**Crystals that contain lanthanum, volume per atom, maximum zone-centre phonon frequency without LO shift and minimum optical phonon frequency**

I ran MACE-MPA-0 calculations in MACE 0.3.16 on 9 crystals that contain lanthanum to get their volume per atom, maximum zone-centre phonon frequency without LO shift and minimum optical phonon frequency. The table gives the results.

| crystal | structure | volume per atom (Å³) | max. phonon at Γ, no LO shift (cm⁻¹) | min. optical phonon at Γ (cm⁻¹) |
|---|---|---|---|---|
| LaScAl2O6 | I-42m | 10.4 | 748 | −223.73 |
| LaTi2FeO6 | I-42m | 11.7 | 635 | −152.80 |
| La2Y2Al2O9 | P3m1 | 13.2 | 686 | −139.93 |
| La2ZrZnO6 | Fm-3m | 13.6 | 792 | −274.45 |
| La2ScAlO6 | P-6m2 | 14.5 | 819 | −162.65 |
| LaYO3 | P3m1 | 15.3 | 457 | 106.79 |
| La2AsO2 | I4/mmm | 20.6 | 451 | −34.57 |
| LiLaAu4Ge4 | P4mm | 21.3 | 205 | 14.59 |
| La2AlRuSe6 | P4/mmm | 23.8 | 322 | −122.88 |

Crystals with a higher minimum optical phonon frequency mostly have a lower maximum zone-centre phonon frequency without LO shift, though not without exceptions. LaYO3 does not fit this: its minimum optical phonon frequency is higher than that of La2AlRuSe6 (106.79 cm⁻¹ against −122.88 cm⁻¹), yet its maximum zone-centre phonon frequency without LO shift is higher (457 cm⁻¹ against 322 cm⁻¹).

I list imaginary phonon frequencies as negative numbers in the table. Where one appears, the structure is not stable in the form given here.